**Computed Fermi velocity and density of states near the Fermi level of selected crystals that contain zinc**

This table holds calculated Fermi velocity and density of states near the Fermi level for 8 crystals that contain zinc. The calculations were done in Elk 10.4.9 at the LDA level. All structures come from a preceding relaxation carried out with PBE. The mean atomic mass in the table is not a result of the calculations. It follows directly from the formula.

| crystal | structure | mean atomic mass (u) | mean Fermi velocity (×10⁵ m/s) | DOS within 0.2 eV of the Fermi level (states/eV per atom) |
|---|---|---|---|---|
| YZn | CsCl type | 77.1 | 2.903 | 1.2 |
| LaZn | CsCl type | 102.1 | 4.045 | 1.1 |
| ZnTe | rock salt | 96.5 | 6.355 | 0.5 |
| MgZn | WC type | 44.8 | 11.153 | 0.3 |
| MgZn | R-3m | 44.8 | 11.376 | 0.4 |
| Zn2CuAg | P4/mmm | 75.5 | 11.970 | 0.3 |
| MgZn | CsCl type | 44.8 | 13.167 | 0.3 |
| ZnAg | CsCl type | 86.6 | 15.054 | 0.2 |

If one sorts the crystals by Fermi velocity, the density of states near the Fermi level mostly moves the other way: a higher Fermi velocity tends to come with a lower density of states near the Fermi level. The tendency does not hold for MgZn (R-3m) and MgZn (WC type). With 11.376 ×10⁵ m/s against 11.153 ×10⁵ m/s, MgZn (R-3m) has the higher Fermi velocity, but with 0.4 states/eV per atom against 0.3 states/eV per atom, its density of states near the Fermi level is higher. The mean Fermi velocity is 11.899 ×10⁵ m/s for the 3 crystals that contain magnesium and 8.065 ×10⁵ m/s for all others. Of the crystals in the table, ZnAg has the highest Fermi velocity (15.054 ×10⁵ m/s) and YZn the lowest (2.903 ×10⁵ m/s).